Crystals that contain oxygen, calculated minimum direct gaps

For 8 crystals that contain oxygen, the minimum direct gaps were calculated with PBE+SOC in SIESTA 5.4.2. The values are given below. The calculations used structures previously relaxed with LDA. The mean atomic mass requires no calculation beyond the formula.

| crystal | structure | mean atomic mass (u) | minimum direct gap (eV) |
|---|---|---|---|
| PbTiO3 | P4mm | 61 | 1.9 |
| HfSnO4 | Cmmm | 60 | 2.4 |
| BaTiO3 | P4mm | 47 | 2.1 |
| ZrSnO4 | Cmmm | 46 | 2.1 |
| GeSnO4 | Cmmm | 43 | 1.0 |
| TiSnO4 | Cmmm | 38 | 1.7 |
| SrTiO3 | P4mm | 37 | 2.2 |
| CaTiO3 | P4mm | 27 | 2.8 |

CaTiO3 has the largest minimum direct gap (2.8 eV) and GeSnO4 the smallest minimum direct gap (1.0 eV). No clear relation between the mean atomic mass and the minimum direct gap is seen in this table. Mean minimum direct gap: 1.8 eV for the 4 crystals that contain tin, 2.2 eV for all others. The minimum direct gap rises step by step along TiSnO4 1.7 eV, ZrSnO4 2.1 eV, HfSnO4 2.4 eV, where only one element changes, down its group.